# Sheets that contain hafnium: band gap, electron affinity and mean nearest-neighbour distance

For 11 sheets that contain hafnium, the band gap, electron affinity and mean nearest-neighbour distance were calculated with PBEsol using Quantum ESPRESSO. The results are collected in the following table.

| crystal | band gap (eV) | electron affinity (eV) | mean nearest-neighbour distance (Å) |
|---|---|---|---|
| Hf3Se5S | 0.84 | 5.58 | 2.6235 |
| Hf2Se3S | 0.47 | 5.12 | 2.5896 |
| ZrHfSnS6 | 0.67 | 5.89 | 2.5443 |
| HfPt2SnS8 | 1.02 | 5.22 | 2.4144 |
| Zr3HfS12 | 0.97 | 4.96 | 2.3335 |
| HfS3 | 0.97 | 4.91 | 2.3312 |
| ZrHf3S12 | 0.96 | 4.95 | 2.3309 |
| ZrHfS6 | 0.96 | 4.94 | 2.3306 |
| HfSnO3 | 3.48 | 2.03 | 2.0956 |
| ZrHfO4 | 4.54 | 3.36 | 2.0914 |
| HfGeO3 | 2.86 | 2.94 | 2.0122 |

In general, the electron affinity is larger where the mean nearest-neighbour distance is larger. Against this tendency, Hf3Se5S has a larger mean nearest-neighbour distance than ZrHfSnS6 (2.6235 Å and 2.5443 Å) but a smaller electron affinity (5.58 eV and 5.89 eV). The crystals ZrHfSnS6 and HfSnO3 mark the two ends of the range in electron affinity, with 5.89 eV and 2.03 eV, respectively.